We calculated the density, volume per atom and formation energy of 10 crystals that contain niobium with r2SCAN, using VASP 6.6.1, and collected the results in the table. The formula alone determines the mean atomic mass, so that column is not a result of the calculations.

| crystal | structure | density (g/cm³) | volume per atom (Å³) | formation energy (eV/atom) | mean atomic mass (u) |
|---|---|---|---|---|---|
| Ti2NbCN2 | Amm2 | 6.236 | 10.148 | −1.49 | 38.11 |
| LuNbSiGeO8 | I-4m2 | 6.080 | 11.302 | −2.88 | 41.38 |
| Ti2TaNbO8 | C222 | 5.526 | 12.461 | −3.10 | 41.47 |
| LuScTaNbO8 | P2 | 7.116 | 12.090 | −3.48 | 51.81 |
| Ba3Nb2SnO9 | P6_3/mmc | 5.839 | 16.315 | −2.89 | 57.37 |
| TiTa2Nb3C6 | Pm | 9.526 | 11.048 | −0.79 | 63.38 |
| HfTa2NbO8 | Imm2 | 8.796 | 11.976 | −3.06 | 63.44 |
| Ba2HfNbO6 | R-3m | 7.560 | 14.103 | −3.44 | 64.21 |
| ScNbPb2O6 | P4/mmm | 7.982 | 13.486 | −2.52 | 64.83 |
| NbRhSn | half-Heusler | 8.899 | 19.563 | −0.58 | 104.84 |

The volume per atom ranges from 10.148 Å³ for Ti2NbCN2 up to 19.563 Å³ for NbRhSn. In most cases a crystal with a higher mean atomic mass than another also has a larger volume per atom.

Ti2TaNbO8 and TiTa2Nb3C6 break the rule: TiTa2Nb3C6 has a higher mean atomic mass (63.38 u against 41.47 u) and still a smaller volume per atom (11.048 Å³ against 12.461 Å³). Averaged over the 3 crystals that contain titanium, the volume per atom is 11.219 Å³. The remaining crystals average 14.119 Å³.